For 8 crystals of space group Cmmm, the minimum optical phonon frequency and shear modulus were calculated with EAM using LAMMPS 22 Jul 2025, and the results are collected below. Unlike the other columns, the mean atomic mass is not computed but simply read off from the formula.

```
crystal  min. optical phonon at Γ (cm⁻¹)  shear modulus (GPa)  mean atomic mass (u)
Ta5Mo                                 70                 73.8                   167
CoNi2Pd                               90                 59.4                    71
FeNi2Pt                               76                 57.0                    92
Fe2CoPd                               83                 50.1                    69
Fe2CoNi                               86                 46.4                    57
Fe2CoPt                               82                 43.9                    91
Al7Co                                117                 36.3                    31
Al7Ni                                 78                 31.9                    31
```

Ta5Mo has the highest shear modulus in the table, at 73.8 GPa, and Al7Ni the lowest, at 31.9 GPa. As a rule, the mean atomic mass and the shear modulus go up together here, though not in every case. It does not hold for Fe2CoPt and Fe2CoPd. Here the crystal with the higher mean atomic mass, Fe2CoPt (91 u against 69 u), is also the one whose shear modulus is lower (43.9 GPa against 50.1 GPa).